**Sulfur vacancies in crystals that contain sulfur and their calculated outward shift of the neighbours, defect formation energy and maximum shift of a host atom**

Calculations with PBE in VASP provide the outward shift of the neighbours, defect formation energy and maximum shift of a host atom of the 14 sulfur vacancies in crystals that contain sulfur compiled below.

| crystal | crystal structure | defect | mean outward shift of neighbours (Å) | defect formation energy (eV) | max. shift of a host atom (Å) |
|---|---|---|---|---|---|
| Hg2SeS | P3m1 | S vacancy, cell of 35 atoms | -0.10 | 1.03 | 2.074 |
| CdS | zinc blende | S vacancy, cell of 31 atoms | -0.28 | 1.40 | 0.535 |
| AlGaS3 | C2/m | S vacancy (next to 1 Al and 2 Ga), cell of 29 atoms | -0.16 | 1.67 | 0.516 |
| SnPbTeS | R3m | S vacancy, cell of 27 atoms | -0.04 | 1.92 | 0.102 |
| Ni3Sn2S2 | R-3m | S vacancy, cell of 27 atoms | -0.03 | 1.97 | 0.217 |
| Hf3As2S3 | P-62m | S vacancy, cell of 23 atoms | 0.13 | 2.29 | 0.186 |
| Zn3CS | R32 | S vacancy, cell of 29 atoms | -0.29 | 2.91 | 0.328 |
| Na2ZnS2 | Ibam | S vacancy, cell of 29 atoms | -0.32 | 2.92 | 0.454 |
| TaSnS2 | P6_3/mmc | S vacancy, cell of 31 atoms | -0.09 | 3.40 | 0.100 |
| Ti4TeS3 | P-6m2 | S vacancy (site 1 of 2), cell of 31 atoms | 0.07 | 4.15 | 0.141 |
| Mg3Zn3SeS5 | P3m1 | S vacancy (site 3 of 5), cell of 35 atoms | -0.22 | 4.15 | 0.268 |
| Mg8TeSe3S4 | P3m1 | S vacancy (site 3 of 4), cell of 47 atoms | -0.17 | 4.32 | 0.344 |
| Li5CuSO2 | P4/mmm | S vacancy, cell of 35 atoms | 0.02 | 4.61 | 0.080 |
| RbLaS2 | R-3m | S vacancy, −2% biaxial strain in the (0001) plane, cell of 27 atoms | 0.10 | 4.66 | 0.099 |

A larger maximum shift of a host atom generally goes with a smaller outward shift of the neighbours in this set. The tendency does not hold for the S vacancy in Hg2SeS relative to the S vacancy in Zn3CS: with 2.074 Å against 0.328 Å, the S vacancy in Hg2SeS has the larger maximum shift of a host atom, but its outward shift of the neighbours of -0.10 Å is larger than that of the S vacancy in Zn3CS, -0.29 Å. The outward shift of the neighbours of the S vacancy in Hf3As2S3, 0.13 Å, is the largest outward shift of the neighbours in the set. At the other end lies the S vacancy in Na2ZnS2, with -0.32 Å. For the S vacancy in TaSnS2 and the S vacancy in RbLaS2, the maximum shift of a host atom is almost the same (0.100 Å versus 0.099 Å), whereas the outward shift of the neighbours differs distinctly (-0.09 Å versus 0.10 Å). Separating the 3 crystals that contain zinc from the others gives mean outward shift of the neighbours values of -0.28 Å and -0.05 Å, respectively. The defects considered carry no charge, and the energies refer to exchange of atoms with the pure elements.